Below are longitudinal speed of sound, transverse speed of sound and elastic constant C33 for 12 crystals of four elements. All numbers come from PBE calculations run in VASP.

| crystal | longitudinal speed of sound (km/s) | transverse speed of sound (km/s) | C33 (GPa) |
|---|---|---|---|
| ScAl2InN4 (I-4) | 7.617 | 4.04 | 195.58 |
| Mg2ZnCdO4 (R3m) | 6.547 | 3.55 | 282.97 |
| Li2TaCo3O8 (R-3m) | 6.083 | 3.26 | 235.71 |
| ZrTiPb2O6 (P4/mmm) | 5.881 | 3.24 | 282.80 |
| Al2GaAs2N (P3m1) | 5.414 | 2.75 | 181.58 |
| MnAlNiPd (P4mm) | 5.094 | 2.24 | 155.15 |
| Sr2TiPbO6 (P4mm) | 4.754 | 2.64 | 63.43 |
| Ga2InSbP2 (P3m1) | 4.621 | 2.65 | 120.17 |
| AlIn2SbP2 (I-4m2) | 4.582 | 2.52 | 77.72 |
| YPbPTe (P4/mmm) | 4.005 | 2.29 | 138.22 |
| Cu3AgSO (R3m) | 3.349 | 1.21 | 90.14 |
| CdPbTeSe (R3m) | 3.114 | 1.58 | 68.22 |

Broadly, where the elastic constant C33 is higher, the longitudinal speed of sound is higher too. YPbPTe and Sr2TiPbO6 go against this: YPbPTe has the higher elastic constant C33 (138.22 GPa against 63.43 GPa), yet its longitudinal speed of sound is lower, 4.005 km/s against 4.754 km/s. Of all entries, Mg2ZnCdO4 has the highest elastic constant C33 (282.97 GPa) and Sr2TiPbO6 the lowest (63.43 GPa).